## Crystals of space group P3m1 that contain phosphorus: calculated band gaps

The band gaps reported here for 8 crystals of space group P3m1 that contain phosphorus are calculated values. I obtained them with r2SCAN, as implemented in VASP, and list them in the table. All calculations start from structures that I relaxed previously with PBEsol. The mean atomic mass follows from the formula and does not depend on the calculations.

\begin{tabular}{lrr}
\hline
crystal & band gap (eV) & mean atomic mass (u) \\
\hline
TaWMoP3 & 0.0 & 92.28 \\
Al4In2As3P3 & 1.3 & 54.60 \\
In2SbP & 0.0 & 95.59 \\
CaZn2AsP & 1.0 & 55.35 \\
Hg2PI & 0.0 & 139.76 \\
Al3SbP2 & 0.5 & 44.11 \\
In3AsP2 & 0.7 & 80.22 \\
Ta2VWP4 & 0.0 & 90.07 \\
\hline
\end{tabular}

The 3 crystals that contain arsenic have a mean band gap of 1.0 eV, compared with 0.1 eV for the remaining ones. Crystals with a larger band gap tend to have a lower mean atomic mass, although the trend is not strict. I find a departure from this tendency in CaZn2AsP and Al3SbP2. The band gap is 1.0 eV for CaZn2AsP and 0.5 eV for Al3SbP2, so it is larger for CaZn2AsP, yet the mean atomic mass of CaZn2AsP, 55.35 u, is higher than the 44.11 u of Al3SbP2. Calculations of this kind do not show whether all of these crystals can be made, and some of them exist only on paper.